Comparison of point defects in crystals that contain gallium by maximum gap near the Fermi level and maximum shift of a host atom

The maximum gap near the Fermi level and maximum shift of a host atom of 11 point defects in crystals that contain gallium follow, all computed in VASP 6.6.1 with PBE.

| crystal | crystal structure | defect | max. gap near the Fermi level (eV) | max. shift of a host atom (Å) |
|---|---|---|---|---|
| AlGa5N6 | Cm | Al-on-Ga antisite (site 1 of 5), cell of 24 atoms | 2.20 | 0.1 |
| Al2GaN3 | Cm | Al-on-Ga antisite (site 1 of 2), cell of 36 atoms | 3.26 | 0.1 |
| MgAlGaO4 | R3m | Al-on-Ga antisite, cell of 28 atoms | 2.90 | 0.1 |
| ZnGa2O4 | spinel | Zn vacancy, cell of 27 atoms | 2.07 | 0.1 |
| Ga3NO3 | R-3m | Ga vacancy (next to 6 O), cell of 27 atoms | 1.89 | 0.2 |
| Ga3InN4 | Pm | N vacancy (site 4 of 4), cell of 31 atoms | 1.81 | 0.2 |
| GaAlN2 | P3m1 | Al vacancy, cell of 35 atoms | 1.94 | 0.3 |
| Al2Ga3As3P2 | R3m | H interstitial, cell of 31 atoms | 0.98 | 0.5 |
| Al2GaInO6 | Cm | O vacancy (site 3 of 6), cell of 29 atoms | 2.35 | 0.8 |
| GaN | wurtzite | Ga interstitial, cell of 37 atoms | 0.94 | 0.9 |
| Al2Ga3InP6 | Pm | Al vacancy (site 1 of 2), cell of 23 atoms | 1.50 | 0.9 |

As a rule, where the maximum gap near the Fermi level is larger, the maximum shift of a host atom is smaller. Not every pair follows the rule. The maximum gap near the Fermi level of the O vacancy in Al2GaInO6 is larger than that of the Ga vacancy in Ga3NO3, 2.35 eV against 1.89 eV, yet its maximum shift of a host atom, 0.8 Å, is larger than that of the Ga vacancy in Ga3NO3, 0.2 Å. At the top in maximum gap near the Fermi level stands the Al-on-Ga antisite in Al2GaN3 with 3.26 eV, at the bottom the Ga interstitial in GaN with 0.94 eV.